Table of films that contain hydrogen with surface energy, work function and density of states near the Fermi level

The table lists the surface energy, work function and density of states near the Fermi level of 12 films that contain hydrogen. All values were calculated with PBE in Quantum ESPRESSO.

| crystal | crystal structure | film | surface energy (J/m²) | work function (eV) | DOS within 0.2 eV of the Fermi level (states/eV per atom) |
|---|---|---|---|---|---|
| AlCuH4(100) | Cmmm | 8.8 Å | 0.88 | 4.205 | 0.10 |
| LiAg3Pd2H4(010) | Amm2 | 6.9 Å | 0.52 | 4.520 | 0.16 |
| NaLiGaH2(110) | I4mm | 4.3 Å | 0.32 | 3.061 | 0.16 |
| LaScH4(11-20) | R-3m | 5.5 Å | 0.79 | 2.022 | 0.40 |
| MoPH(11-20) | P-6m2 | 9.1 Å | 1.57 | 4.839 | 0.40 |
| ZrCoH3(100) | Cmcm | 5.3 Å | 1.83 | 3.628 | 0.45 |
| ZrHfH4(010) | C2/m | 3.5 Å | 1.59 | 2.779 | 0.47 |
| Zr2VCoH6(010) | Amm2 | 3.6 Å | 1.40 | 3.366 | 0.48 |
| NiHI(11-20) | P6_3/mmc | 11.1 Å | 0.26 | 5.216 | 0.64 |
| TiH2(111) | fluorite | 17.9 Å | 1.30 | 4.146 | 0.68 |
| TaVH(010) | Fdd2 | 6.8 Å | 1.94 | 4.417 | 0.78 |
| ZrH(101) | P4_2/mmc | 8.2 Å | 1.53 | 3.886 | 0.87 |

There is no clear link between the work function and the surface energy in this set. No crystal in the table has a work function above that of NiHI(11-20), which is 5.216 eV. No crystal has one below that of LaScH4(11-20), which is 2.022 eV.